Table of volume per atom and density for crystals that contain nitrogen

RPBE calculations in VASP supplied the volume per atom and density of the 17 crystals that contain nitrogen in the following table. The column of mean atomic mass derives from the formula alone, not from the calculations.

```
crystal            volume per atom (Å³)  density (g/cm³)  mean atomic mass (u)
Si2N2O (Cmc2_1)                  12.358             2.69                 20.04
YSc5N6 (P2/m)                    12.348             4.46                 33.14
Ga2PN (P-4m2)                    16.378             4.67                 46.11
GaN (wurtzite)                   12.031             5.78                 41.87
Sc3In2N5 (I4/mmm)                12.438             5.80                 43.45
Zr2Ti3N5 (I4/mmm)                10.959             6.00                 39.61
LaN (rock salt)                  19.064             6.66                 76.46
ZrNb2V3N6 (P3m1)                 10.181             6.98                 42.83
Hf2TiNbN4 (I-4m2)                11.253            10.21                 69.22
ZrHf2NbN4 (I-4m2)                11.754            10.55                 74.64
Ti2NbW3N6 (P3m1)                 10.335            11.04                 68.68
TaCrN2 (Pmm2)                     9.811            11.04                 65.24
TaMoN2 (P-6m2)                   10.616            11.92                 76.23
Nb2W2CN (P4mm)                   13.025            12.31                 96.58
Ta2N (CdI2 type)                 13.758            15.12                125.30
TaWN2 (Pmm2)                     10.740            15.18                 98.20
W2N (CdI2 type)                  12.548            16.84                127.23
```

On the whole, the density is higher where the mean atomic mass is higher. A departure from this is found for LaN and TaCrN2. Although the mean atomic mass of LaN is higher (76.46 u versus 65.24 u), its density is lower (6.66 g/cm³ versus 11.04 g/cm³). Although its atoms are heavier, LaN is the less dense of the two because they take up more room, with a volume per atom of 19.064 Å³ against 9.811 Å³ for TaCrN2. The same holds for Ga2PN relative to Zr2Ti3N5. Its mean atomic mass is higher (46.11 u against 39.61 u), while its density is lower (4.67 g/cm³ against 6.00 g/cm³). Density is mean atomic mass over volume per atom, so the larger volume per atom of Ga2PN (16.378 Å³ against 10.959 Å³ for Zr2Ti3N5) accounts for its lower density, even though its atoms are heavier. Averaged over the 4 crystals that contain tungsten, the density is 13.84 g/cm³, against 7.84 g/cm³ for the others. The highest density belongs to W2N (16.84 g/cm³) and the lowest to Si2N2O (2.69 g/cm³).

Calculations of this kind do not show whether all of these crystals can be made, and some of them exist only on paper.